# Elastic constant C13 and Drude plasma energy of crystals of space group P4/mmm

The values below are calculated, not measured. They give the elastic constant C13 and Drude plasma energy of 9 crystals of space group P4/mmm, from PBEsol runs in VASP.

```
crystal	C13 (GPa)	Drude plasma energy (eV)
Sc3AlCu2	75.80	3.78
Ta3AlRu2	142.92	3.98
InNi2Cu	140.71	4.47
NiAg	142.30	5.69
AlRu2Mo3	190.40	5.99
Al2RhMo	141.79	6.26
NiAgRu2	193.48	6.46
NiMo	217.78	6.96
NbRh	183.84	7.73
```

The elastic constant C13 and the Drude plasma energy tend to rise together. A higher elastic constant C13 usually comes with a higher Drude plasma energy. Compare Ta3AlRu2 and Al2RhMo: elastic constant C13 142.92 GPa and 141.79 GPa, Drude plasma energy 3.98 eV and 6.26 eV. Here the crystal with the higher elastic constant C13 has the lower Drude plasma energy, against the trend.